### Calculated effective electron mass and band gap of crystals that contain oxygen

Calculations with AM05 in SIESTA yield the effective electron mass and band gap of 9 crystals that contain oxygen, which the table collects. The crystal structures had been relaxed beforehand with PBEsol. Mean atomic masses are given by the formula of each crystal and are not calculated results.

\begin{tabular}{lrrr}
\hline
crystal & electron mass (mₑ) & mean atomic mass (u) & band gap (eV) \\
\hline
SiGeO4 (P2) & 0.53 & 27.45 & 4.017 \\
Ti2N2O (Cmc2\_1) & 0.90 & 27.95 & 2.099 \\
ZrSiO4 (P2) & 1.80 & 30.55 & 4.485 \\
SiGeSn2O8 (I-4) & 0.20 & 38.84 & 1.415 \\
LuAlGa2O6 (R3) & 0.32 & 43.74 & 3.114 \\
SrZrO3 (Imma) & 0.61 & 45.37 & 3.512 \\
InAgGe2O6 (R-3) & 0.30 & 46.39 & 1.089 \\
SrSnO3 (Imma) & 0.35 & 50.87 & 1.721 \\
W3MoO12 (P4) & 0.22 & 52.47 & 0.535 \\
\hline
\end{tabular}

As a tendency, the band gap is larger in those crystals whose effective electron mass is larger. Ti2N2O and SiGeO4 depart from this pattern. The effective electron mass is larger for Ti2N2O (0.90 mₑ) than for SiGeO4 (0.53 mₑ), yet the band gap of Ti2N2O, at 2.099 eV, is smaller than the 4.017 eV found for SiGeO4.